# Computed volume per atom, formation energy and density across crystals of space group P-6m2

Calculated volume per atom, formation energy and density for 9 crystals of space group P-6m2 (PBE+D3(BJ), VASP 6.6.1). Mean atomic masses were taken from the formulae and are not outputs of the runs.

| crystal | mean atomic mass (u) | volume per atom (Å³) | formation energy (eV/atom) | density (g/cm³) |
|---|---|---|---|---|
| GaTlSeS | 96 | 26.00 | −0.352 | 6.151 |
| VBiSe4 | 96 | 22.98 | −0.234 | 6.933 |
| InCdAu2Sn | 148 | 22.88 | −0.159 | 10.737 |
| HfReSe2S2 | 98 | 20.57 | −0.695 | 7.896 |
| TiReSe4 | 92 | 20.28 | −0.566 | 7.507 |
| NbReSe4 | 99 | 20.16 | −0.501 | 8.170 |
| ZrTiS4 | 45 | 19.95 | −1.338 | 3.708 |
| TaMoSeS3 | 75 | 18.67 | −0.962 | 6.700 |
| TiMo3S8 | 49 | 17.46 | −1.061 | 4.693 |

Range of volume per atom: from 17.46 Å³ for TiMo3S8 up to 26.00 Å³ for GaTlSeS. The volume per atom broadly follows the formation energy: a higher formation energy usually comes with a larger volume per atom. Compare InCdAu2Sn with GaTlSeS: InCdAu2Sn has the higher formation energy (−0.159 eV/atom against −0.352 eV/atom) but the smaller volume per atom (22.88 Å³ against 26.00 Å³). Split by whether they contain titanium: 3 crystals do, with a mean volume per atom of 19.23 Å³, and the rest average 21.88 Å³.